We consider 17 films that contain tantalum. For each of them, work function, density of states near the Fermi level and surface energy were calculated with r2SCAN, using VASP 6.6.1.

```
crystal        crystal structure    film  work function (eV)  DOS within 0.2 eV of the Fermi level (states/eV per atom)  surface energy (J/m²)
TaNbSe8(100)                P422   5.9 Å                4.32                                                      0.270                    0.1
HfTaNbC3(100)               Imm2   9.5 Å                3.72                                                      0.300                    3.5
ZrTa2C3(001)              I4/mmm  20.3 Å                3.62                                                      0.326                    1.7
Ta3NbC4(010)                C2/m   6.3 Å                4.11                                                      0.372                    3.4
Ta3CN2(010)                 Amm2   9.0 Å                4.63                                                      0.461                    3.6
TaN(11-20)               WC type   8.8 Å                4.58                                                      0.483                    3.5
TaNbN2(010)                 Pmm2   7.3 Å                4.36                                                      0.489                    3.3
Ta2C(11-20)            CdI2 type   7.7 Å                3.57                                                      0.564                    3.7
TaPd8(100)                I4/mmm  16.5 Å                4.66                                                      0.822                    1.9
Ta2NbIr(110)             Heusler   6.8 Å                4.57                                                      0.884                    2.8
TiTa4Mo5(110)             P4/mmm   9.0 Å                4.68                                                      0.887                    2.7
Ta8W(100)                 I4/mmm  19.6 Å                3.79                                                      0.910                    2.7
Hf2Ta3(001)                 C2/m   8.7 Å                3.39                                                      1.067                    2.2
TaRu3(111)            Cu3Au type   6.7 Å                4.76                                                      1.127                    2.5
TaW(100)                    Cmmm   9.6 Å                3.98                                                      1.143                    3.7
Ta2W2Mo(010)                  Cm   4.5 Å                4.63                                                      1.187                    3.1
Ta6Nb(10-11)                 R-3   8.2 Å                3.97                                                      1.199                    2.8
```

Look at the column for the density of states near the Fermi level. Its largest entry, 1.199 states/eV per atom, is that of Ta6Nb(10-11). Its smallest entry, 0.270 states/eV per atom, is that of TaNbSe8(100). Plotting the work function against the density of states near the Fermi level would give a scattered picture. In this table the two show no clear connection. The mean density of states near the Fermi level depends on the group. It is 0.405 states/eV per atom for the 5 crystals that contain carbon. It is 0.872 states/eV per atom for those that do not.